The following table summarises calculated work function and density of states near the Fermi level for 13 films with (100) faces that contain silicon, obtained with PBEsol in Quantum ESPRESSO.

```
crystal	crystal structure	film	work function (eV)	DOS within 0.2 eV of the Fermi level (states/eV per atom)
PtSi(100)	Pnma	11.2 Å	5.010	0.270
ZrPtSi2(100)	Pmn2_1	8.1 Å	4.190	0.381
NiPdSi2(100)	Pmn2_1	5.1 Å	4.569	0.384
NbSiAs(100)	–	10 Å, As at the surface	4.508	0.405
CoNiIrSi6(100)	I4mm	3.8 Å	4.664	0.425
LaIrSi3(100)	I4mm	8.5 Å	4.107	0.468
TiSi(100)	Pnma	16.1 Å	2.974	0.497
TiNi4Si2Ge(100)	–	9 Å, Ti at the surface	3.787	0.515
ZrTiSi2(100)	Pmn2_1	5.6 Å	3.967	0.553
HfTiSi2Ge2(100)	C2	6.5 Å	4.216	0.585
Ti2TaSi6(100)	–	7 Å, Ta at the surface	4.209	0.625
PtRuRe2Si2(100)	Pmn2_1	7.9 Å	5.070	0.709
TiMoSi2(100)	Pmn2_1	3.9 Å	4.514	0.889
```

No clear relation between the work function and the density of states near the Fermi level is apparent in this table. Although the work function of PtSi(100) (5.010 eV) is close to that of PtRuRe2Si2(100) (5.070 eV), the density of states near the Fermi level is 0.270 states/eV per atom for the one and 0.709 states/eV per atom for the other. Among all entries, the highest density of states near the Fermi level is found for TiMoSi2(100) and the lowest density of states near the Fermi level for PtSi(100), with values of 0.889 states/eV per atom and 0.270 states/eV per atom respectively.